## Density, volume per atom and density of states near the Fermi level across crystals that contain nitrogen

This table holds density, volume per atom and density of states near the Fermi level for 7 crystals that contain nitrogen. The values come from HISS calculations in the unnamed plane-wave code. Mean atomic masses are taken from the formula and were not calculated.

| crystal | structure | mean atomic mass (u) | density (g/cm³) | volume per atom (Å³) | DOS within 0.2 eV of the Fermi level (states/eV per atom) |
|---|---|---|---|---|---|
| Zr2N | Pnnm | 65.5 | 6.8 | 15.886 | 0.349 |
| Ti2N | rutile | 36.6 | 5.1 | 11.948 | 0.338 |
| TaN | rock salt | 97.5 | 15.5 | 10.410 | 0.301 |
| Hf2N | Pnnm | 123.7 | 13.4 | 15.273 | 0.293 |
| HfN | NiAs type | 96.2 | 13.9 | 11.498 | 0.190 |
| Ti4C3N | Pm-3m | 30.2 | 5.2 | 9.688 | 0.144 |
| Hf4C3N | Pm-3m | 95.5 | 13.0 | 12.184 | 0.114 |

The density tends to be higher where the mean atomic mass is higher. Compare Ti2N and Ti4C3N: the mean atomic mass is 36.6 u against 30.2 u, the density 5.1 g/cm³ against 5.2 g/cm³, so Ti2N combines a higher mean atomic mass with a density that is lower. The density ranges from 5.1 g/cm³ for Ti2N to 15.5 g/cm³ for TaN.